# Computed effective hole mass, density and band gap for crystals that contain tungsten

The table lists the effective hole mass, density and band gap of 12 crystals that contain tungsten, calculated with PBE+D3(BJ) in GPAW.

```
crystal     structure  hole mass (mₑ)  density (g/cm³)  band gap (eV)
WMoS4            C2/m             0.7            6.514          0.801
W2Mo2Te5S3         Pm             2.3            8.188          0.630
W4SeS7             Pm             0.7            8.118          0.846
WTeSe           P-3m1             0.9            9.884          0.537
W3MoSe8          Pmm2             0.9            8.952          0.797
W2SeS3             Cm             0.7            8.349          0.864
W2TeS3         Pmc2_1             0.8            8.536          0.745
WMoS4              Cm             0.7            6.537          0.808
WMo2SeS5         P3m1             0.8            6.440          0.724
W2TeSe3        P2_1/m             1.0            9.661          0.682
WMoTeSe3         P2/m             1.1            8.553          0.686
W3MoSe2S6        P3m1             0.7            7.704          0.670
```

A larger band gap is, for most entries, accompanied by a smaller effective hole mass. One exception concerns W3MoSe8 and W3MoSe2S6. The band gap is larger for W3MoSe8 (0.797 eV) than for W3MoSe2S6 (0.670 eV), whereas the effective hole mass is larger for W3MoSe8 (0.9 mₑ) than for W3MoSe2S6 (0.7 mₑ). Among these crystals, W2SeS3 has the largest band gap (0.864 eV) and WTeSe the smallest band gap (0.537 eV).